Below are the Poisson's ratio, volume per atom, lattice parameter b and transverse speed of sound of 9 crystals of space group P2_1 that contain selenium. Each value comes from a PET-OMat-S calculation carried out in UPET.

| crystal | Poisson's ratio | volume per atom (Å³) | b (Å) | transverse speed of sound (km/s) |
|---|---|---|---|---|
| CsBiP2Se6 | 0.3303 | 32.17 | 7.75 | 0.935 |
| RbBiP2Se6 | 0.3162 | 30.68 | 7.67 | 1.081 |
| AgBiP2Se6 | 0.2942 | 29.48 | 7.73 | 1.161 |
| LiAgSe | 0.3951 | 19.23 | 7.99 | 1.181 |
| NaBiP2Se6 | 0.2761 | 26.92 | 7.56 | 1.360 |
| AlInAg2Se4 | 0.3546 | 27.52 | 6.02 | 1.607 |
| WSeO6 | 0.2456 | 13.59 | 7.67 | 2.784 |
| Co2SbAsSe2 | 0.2429 | 17.17 | 5.91 | 3.092 |
| Ru2TeSe3 | 0.2451 | 19.13 | 6.12 | 3.135 |

On the whole, the transverse speed of sound is lower where the Poisson's ratio is higher, although the rule is not strict. One exception is AlInAg2Se4, which has a higher Poisson's ratio than AgBiP2Se6 (0.3546 against 0.2942) but a higher transverse speed of sound (1.607 km/s against 1.161 km/s). Among these crystals, Co2SbAsSe2 has the lowest Poisson's ratio, 0.2429, and LiAgSe the highest, 0.3951. Averaged over the 3 crystals that contain silver, the Poisson's ratio comes to 0.3480. For the remaining crystals the mean is 0.2760.